Shear modulus, volume per atom and bulk modulus for a set of crystals that contain iron

Given below are shear modulus, volume per atom and bulk modulus of 13 crystals that contain iron, as calculated with SevenNet-l3i5 using SevenNet.

| crystal | structure | shear modulus (GPa) | volume per atom (Å³) | bulk modulus (GPa) |
|---|---|---|---|---|
| Fe3Pd | Cu3Au type | 25 | 13.034 | 143 |
| Fe4N | Pm-3m | 55 | 10.121 | 549 |
| Fe8Co7Pt | P4/mmm | 52 | 11.160 | 102 |
| Mn3FeAs4 | Pm | 49 | 14.115 | 110 |
| FeCo7 | P-6m2 | 72 | 10.815 | 112 |
| Cd2FeAgTe4 | Cm | 10 | 33.679 | 28 |
| Cr2FeCoMo2B4 | P2/m | 119 | 9.673 | 278 |
| Ta9FeCoS6 | P-6 | 27 | 18.163 | 99 |
| Fe3W | Fm-3m | 71 | 12.608 | 240 |
| MnFe5Co | Cm | 58 | 11.383 | 160 |
| Fe2PdPt5 | Fmmm | 43 | 14.817 | 232 |
| BaHfFe2O6 | R3 | 47 | 12.905 | 109 |
| MnFeNi2 | P-6m2 | 86 | 10.762 | 183 |

At 33.679 Å³, the volume per atom of Cd2FeAgTe4 is the largest in the table. The smallest is that of Cr2FeCoMo2B4, at 9.673 Å³. Where the shear modulus is higher, the volume per atom is usually smaller. Against this trend, the volume per atom of FeCo7 (10.815 Å³) is larger than that of Fe4N (10.121 Å³), even though the shear modulus of FeCo7 (72 GPa) is higher than that of Fe4N (55 GPa).